Computed elastic constant C11, shear modulus and Debye temperature, crystals of space group P4/mmm that contain nitrogen

Listed below are 8 crystals of space group P4/mmm that contain nitrogen with their elastic constant C11, shear modulus and Debye temperature. All values were calculated with PET-OMAD-S, using UPET 0.3.1.

| crystal | C11 (GPa) | shear modulus (GPa) | elastic Debye temperature (K) |
|---|---|---|---|
| CaMg2AsN | 160.96 | 62.8 | 543 |
| ZrTaCN | 466.71 | 140.4 | 530 |
| Sc2AlBN4 | 415.07 | 150.5 | 950 |
| ZrMoN2 | 448.01 | 127.0 | 589 |
| CaMg2BiN | 127.56 | 54.3 | 388 |
| CaMg2SbN | 137.25 | 58.1 | 470 |
| CaMg2PN | 170.87 | 65.5 | 635 |
| GaAlN2 | 509.53 | 171.1 | 860 |

A higher elastic constant C11 tends to go with a higher shear modulus, though not in every case. One exception: ZrTaCN has a higher elastic constant C11 than Sc2AlBN4, 466.71 GPa against 415.07 GPa, but a lower shear modulus, 140.4 GPa against 150.5 GPa. The shear modulus decreases step by step in CaMg2PN 65.5 GPa, CaMg2AsN 62.8 GPa, CaMg2SbN 58.1 GPa, CaMg2BiN 54.3 GPa, a series in which one element descends one group. The 4 crystals that contain calcium have a mean shear modulus of 60.2 GPa. The others average 147.2 GPa.